For 9 crystals of space group Cm that contain phosphorus, volume per atom, density, formation energy and effective electron mass were calculated with r2SCAN using the unnamed plane-wave code. The results are given below.

| crystal | volume per atom (Å³) | density (g/cm³) | formation energy (eV/atom) | electron mass (mₑ) |
|---|---|---|---|---|
| In5BP6 | 22.81 | 4.675 | -0.261 | 0.10 |
| AlGa3Sb2P2 | 24.40 | 4.608 | -0.322 | 0.12 |
| Al5Ga3As4P4 | 22.14 | 3.598 | -0.359 | 0.24 |
| GaIn2AsP2 | 24.68 | 4.891 | -0.392 | 0.07 |
| Ga5BP6 | 18.59 | 4.059 | -0.439 | 0.31 |
| AlGa3P2N2 | 15.30 | 4.424 | -0.495 | 0.17 |
| AlGaInAsP2 | 22.87 | 4.216 | -0.499 | 0.15 |
| Al5GaAs3P2N | 19.76 | 3.539 | -0.585 | 0.16 |
| Al5BP6 | 18.88 | 2.430 | -0.604 | 0.34 |

A larger effective electron mass is mostly accompanied by a lower density. Ga5BP6 and Al5GaAs3P2N deviate from this tendency. Ga5BP6 has the larger effective electron mass of the two (0.31 mₑ against 0.16 mₑ), yet its density is higher than that of Al5GaAs3P2N (4.059 g/cm³ against 3.539 g/cm³).

Effective electron mass ranges from 0.07 mₑ for GaIn2AsP2 to 0.34 mₑ for Al5BP6. For Al5BP6 0.34 mₑ, Ga5BP6 0.31 mₑ, In5BP6 0.10 mₑ, which differ only in one element taken from successive periods of the same group, each step down the group lowers the effective electron mass. Averaged over the 3 crystals that contain indium, the effective electron mass is 0.11 mₑ. Averaged over the rest, it is 0.22 mₑ.

These results do not establish that all listed crystals can be made, and some of them exist only on paper.